### Computed mean nearest-neighbour distance, band gap and density for crystals of space group P1

The following table gives the mean nearest-neighbour distance, band gap and density for 10 crystals of space group P1. Every entry is the result of an r2SCAN calculation performed with VASP 6.6.1.

```
crystal         mean nearest-neighbour distance (Å)  band gap (eV)  density (g/cm³)
Si2GeC                                         2.02            0.0            3.883
Mg3ZnSi2Ge2O12                                 1.75            3.8            4.182
Al5Ga3As8                                      2.45            1.7            4.289
Zn4AsPH2O10                                    1.55            3.4            4.364
AlIn3P2O10                                     1.69            3.0            4.970
MgIn2SnAs4                                     2.61            0.3            4.976
Ga3In3As5P                                     2.48            0.5            5.306
AlGa2In3Sb6                                    2.70            0.4            5.367
La9Pd5Pt                                       3.00            0.0            7.785
PtPb3P2                                        2.54            0.0            9.490
```

The mean band gap is 3.4 eV for the 3 crystals that contain oxygen and 0.4 eV for all the others. There is a tendency, though not a strict one, for the mean nearest-neighbour distance to decrease as the band gap increases. Consider AlGa2In3Sb6 and Si2GeC. The band gap is 0.4 eV for AlGa2In3Sb6 and 0.0 eV for Si2GeC, so AlGa2In3Sb6 has the larger band gap. Its mean nearest-neighbour distance, however, is larger: 2.70 Å, as against 2.02 Å.